For 6 crystals of space group Fm-3m that contain palladium, we report the longitudinal speed of sound and lattice parameter a as obtained from calculations with EAM, run in LAMMPS. The column with the mean atomic mass is taken from the formula of each crystal rather than from the calculations.

| crystal | longitudinal speed of sound (km/s) | mean atomic mass (u) | a (Å) |
|---|---|---|---|
| Au7Pd | 3.382 | 185.65 | 8.113 |
| Pd7W | 4.174 | 116.10 | 7.869 |
| AlPd7 | 4.665 | 96.49 | 7.818 |
| Cu6AuPd | 3.677 | 85.58 | 7.449 |
| Cu7Pd | 4.299 | 68.91 | 7.319 |
| Ni7Pd | 5.442 | 64.66 | 7.161 |

The longitudinal speed of sound ranges from 3.382 km/s for Au7Pd up to 5.442 km/s for Ni7Pd. The lattice parameters a and longitudinal speeds of sound in the table broadly move in opposite directions, so that a crystal with a larger lattice parameter a usually has a lower longitudinal speed of sound. One departure from this trend is Pd7W: its lattice parameter a of 7.869 Å is larger than that of Cu6AuPd (7.449 Å), yet its longitudinal speed of sound, 4.174 km/s, is higher than the 3.677 km/s of Cu6AuPd.